# Crystals of space group I-4 that contain nitrogen: calculated Debye temperature, Young's modulus and lattice parameter a

We calculate the Debye temperature, Young's modulus and lattice parameter a of 11 crystals of space group I-4 that contain nitrogen with GFN1-xTB in tblite 0.8.0, and the table below gives the results.

\begin{tabular}{lrrr}
\hline
crystal & elastic Debye temperature (K) & Young's modulus (GPa) & a (Å) \\
\hline
ZrSi4GeN8 & 531 & 141 & 6.827 \\
HfSi4GeN8 & 520 & 163 & 6.814 \\
Si4GePbN8 & 571 & 201 & 6.813 \\
Si5PbN8 & 613 & 214 & 6.777 \\
ZrSi5N8 & 604 & 161 & 6.766 \\
HfSi5N8 & 568 & 178 & 6.754 \\
Si5SnN8 & 640 & 194 & 6.706 \\
TiSi4GeN8 & 677 & 202 & 6.657 \\
Si5CN8 & 921 & 295 & 6.507 \\
In4As2PN & 208 & 49 & 5.818 \\
Al4As2PN & 405 & 91 & 5.337 \\
\hline
\end{tabular}

No clear tendency connects Young's modulus and lattice parameter a in the table. Down one group, the lattice parameter a follows no single direction: TiSi4GeN8 6.657 Å, ZrSi4GeN8 6.827 Å, HfSi4GeN8 6.814 Å. The lattice parameter a ranges from 5.337 Å for Al4As2PN to 6.827 Å for ZrSi4GeN8. Calculations of this kind do not show whether all of these crystals can be made, and some exist only on paper.